# Calculated densities of crystals that contain zirconium

Calculations with PBE in VASP give the densities for the 8 crystals that contain zirconium in the table below. Unlike the other columns, the mean atomic mass needs no calculation of this kind, since the formula alone fixes it.

```
crystal  structure  density (g/cm³)  mean atomic mass (u)
MgZrH4       P-6m2              3.6                    20
ZrSi3O8      P-4m2              2.1                    25
Mg3ZrN3      Pm-3m              3.8                    29
ZrSi2        I-4m2              4.2                    49
ZrZnN       P4/nmm              7.0                    57
Zr2B     CdI2 type              5.7                    64
Zr2SbH       P-6m2              7.1                    76
ZrHfSe3     P6/mmm              5.7                   101
```

The density ranges from 2.1 g/cm³ for ZrSi3O8 up to 7.1 g/cm³ for Zr2SbH. If we compare two crystals, the one with the higher density will in most cases also have the higher mean atomic mass. ZrZnN and ZrHfSe3 go against the tendency. Although the density of ZrZnN is higher (7.0 g/cm³ versus 5.7 g/cm³), its mean atomic mass is lower than that of ZrHfSe3 (57 u versus 101 u). ZrHfSe3 is less dense than ZrZnN because its atoms take up more room, 29.7 Å³ per atom against 13.5 Å³. This more than makes up for their greater mass. PBE usually gives volumes slightly larger than measured, and so densities slightly too low.